**Calculated volume per atom, density and density of states near the Fermi level of crystals that contain tin**

Calculated values (PBE, CP2K 2026.2) of the volume per atom, density and density of states near the Fermi level are listed for 12 crystals that contain tin. The mean atomic mass is not a calculated result. It follows from the formula.

| crystal | structure | mean atomic mass (u) | volume per atom (Å³) | density (g/cm³) | DOS within 0.2 eV of the Fermi level (states/eV per atom) |
|---|---|---|---|---|---|
| Ge3SnPb4 | R3m | 146 | 35.0 | 6.9 | 0.18 |
| Ag3Au3Sn2 | R3m | 144 | 20.0 | 12.0 | 0.22 |
| AuPtSn8 | C222 | 134 | 26.0 | 8.6 | 0.40 |
| Ag2AuSn | Pm | 133 | 19.6 | 11.3 | 0.29 |
| CuPdPtSn | F-43m | 121 | 16.3 | 12.3 | 0.43 |
| SiSnPb | Cm | 118 | 33.2 | 5.9 | 0.11 |
| GeSn7 | Cm | 113 | 35.4 | 5.3 | 0.08 |
| Zn2SnTe3 | I4/mmm | 105 | 27.4 | 6.4 | 0.31 |
| Ge3Sn5 | P-43m | 101 | 31.9 | 5.3 | 0.07 |
| GeSn | P2 | 96 | 24.5 | 6.5 | 0.46 |
| Mo4Ge3Sn | R3m | 90 | 18.3 | 8.2 | 0.73 |
| SiSn | Pmma | 73 | 27.8 | 4.4 | 0.13 |

Range of the density: from 4.4 g/cm³ for SiSn to 12.3 g/cm³ for CuPdPtSn. The density tends to be lower where the volume per atom is larger.

An exception: the volume per atom of Ge3SnPb4 is larger than that of SiSn (35.0 Å³ against 27.8 Å³), but its density is higher (6.9 g/cm³ against 4.4 g/cm³). Ge3SnPb4 has the larger volume per atom but is still the denser of the two. The reason is that its atoms are heavier on average: 146 u against 73 u for SiSn. Density is the mean atomic mass divided by the volume per atom, so the heavier atoms outweigh the larger volume. With PBE, volumes tend to come out slightly large, which makes the densities slightly too low.